# Table of band gap, surface energy and mean nearest-neighbour distance for films with (010) faces that contain gallium

Here I collect 8 films with (010) faces that contain gallium and give their band gap, surface energy and mean nearest-neighbour distance, each calculated with PBEsol using GPAW.

```
crystal          crystal structure    film  band gap (eV)  surface energy (J/m²)  mean nearest-neighbour distance (Å)
ZrGa2(010)                    Cmmm   6.4 Å          0.000                    1.4                                 2.79
Al3Ga2(010)                   Immm   4.1 Å          0.000                    0.9                                 2.75
AlGa2Sb2As(010)               Imm2   4.2 Å          1.067                    0.5                                 2.52
GaIn2BiSb2(010)               Imm2   9.2 Å          0.269                    0.4                                 2.76
Ga2Se3(010)                     Cc  17.5 Å          1.260                    0.4                                 2.39
Ga4SbAs3(010)                   Cm  10.2 Å          1.016                    0.5                                 2.47
Ga(010)                       Cmce  11.5 Å          0.000                    1.0                                 2.60
BaScGa8(010)                  C2/m   4.6 Å          0.000                    0.7                                 2.66
```

I find the largest mean nearest-neighbour distance for ZrGa2(010), 2.79 Å, and the smallest for Ga2Se3(010), 2.39 Å. Crystals with a larger mean nearest-neighbour distance mostly have a smaller band gap. The tendency does not hold for GaIn2BiSb2(010) and Ga(010). The mean nearest-neighbour distance of GaIn2BiSb2(010) is 2.76 Å and that of Ga(010) is 2.60 Å, but the band gap of GaIn2BiSb2(010), 0.269 eV, is larger than the 0.000 eV of Ga(010).